The table lists the shear modulus and refractive index of 6 crystals that contain sulfur, all calculated with PBE+D3(BJ) in the unnamed plane-wave code.

\begin{tabular}{lrrr}
\hline
crystal & structure & shear modulus (GPa) & long-wavelength refractive index \\
\hline
WMo3S8 & Pmm2 & 46.0 & 3.530 \\
WMoSe2S2 & P3m1 & 45.8 & 3.606 \\
WMoSe2S2 & Pm & 43.9 & 3.643 \\
Hf3SeS5 & P31m & 27.6 & 3.097 \\
GaS & P6\_3mc & 21.8 & 2.557 \\
SiGeS4 & P-4m2 & 19.4 & 2.402 \\
\hline
\end{tabular}

The shear modulus ranges from 19.4 GPa for SiGeS4 to 46.0 GPa for WMo3S8. There is a tendency for the refractive index to be higher in crystals whose shear modulus is higher.

The tendency does not hold for WMo3S8 and WMoSe2S2 (Pm). The shear modulus of WMo3S8 is higher (46.0 GPa against 43.9 GPa), but its refractive index is lower (3.530 against 3.643). Among the 3 crystals that contain molybdenum, the mean shear modulus is 45.2 GPa. The other crystals give a mean of 22.9 GPa.